# Crystals of space group I-4m2: minimum direct gap, minimum optical phonon frequency and refractive index

For 12 crystals of space group I-4m2, the minimum direct gap, minimum optical phonon frequency and refractive index were calculated with r2SCAN. The calculations were run in the unnamed code, and the results are collected in the table below.

| crystal | minimum direct gap (eV) | min. optical phonon at Γ (cm⁻¹) | long-wavelength refractive index |
|---|---|---|---|
| LuScAs2O8 | 4.7 | 91.7 | 1.9 |
| SiGeSn2O8 | 2.5 | 114.8 | 2.0 |
| Hf2SiGeO8 | 5.7 | 128.5 | 2.0 |
| Zr2SiGeO8 | 5.5 | 122.6 | 2.0 |
| TiSnO4 | 3.1 | 101.1 | 2.2 |
| TiGeO4 | 3.1 | 195.4 | 2.2 |
| ZrTiO4 | 2.9 | -153.2 | 2.3 |
| AlGa4N5 | 2.6 | 133.8 | 2.3 |
| BeCd2Se2S | 1.7 | 45.8 | 2.4 |
| Cd2PbSe2S | 1.4 | 18.3 | 2.6 |
| Si4SnC5 | 1.6 | 145.2 | 2.7 |
| Ga3As2P | 1.4 | 79.6 | 3.3 |

In general, the minimum direct gap falls as the refractive index rises, though not in every case. The tendency does not hold for TiSnO4 and SiGeSn2O8. Of the two, TiSnO4 has the higher refractive index, at 2.2 compared with 2.0. Its minimum direct gap, however, is larger: 3.1 eV compared with 2.5 eV.

Hf2SiGeO8 and LuScAs2O8 likewise do not follow the tendency. With 2.0, Hf2SiGeO8 has a higher refractive index than LuScAs2O8, which reaches 1.9. The minimum direct gap of Hf2SiGeO8 is nonetheless larger, at 5.7 eV against 4.7 eV. The refractive index ranges from 1.9 for LuScAs2O8 to 3.3 for Ga3As2P.

Some frequencies in the table carry a negative sign. These entries stand for imaginary modes. Their presence shows that the structure is not stable in this form.